Here 9 crystals of space group Ibam that contain boron are set out with their lattice parameter a and lattice parameter b. None of these figures is measured: each was computed with PBE in VASP 6.6.1. We cannot tell from such calculations whether every crystal here can be made, and some are known only on paper.

| crystal | a (Å) | b (Å) |
|---|---|---|
| Tm2CoB4 | 7.63 | 10.431 |
| Lu2FeB2C2 | 7.65 | 9.645 |
| Sm2NiB2C2 | 7.67 | 10.441 |
| Lu2FeB4 | 7.70 | 10.198 |
| Y2MnB2C2 | 7.90 | 9.786 |
| Tm2MnB4 | 8.01 | 10.043 |
| Er2MnB4 | 8.02 | 10.111 |
| Nd2CrB4 | 8.28 | 10.730 |
| Tb2VB4 | 8.33 | 10.049 |

No clear tendency links the lattice parameters a to the lattice parameters b of these crystals.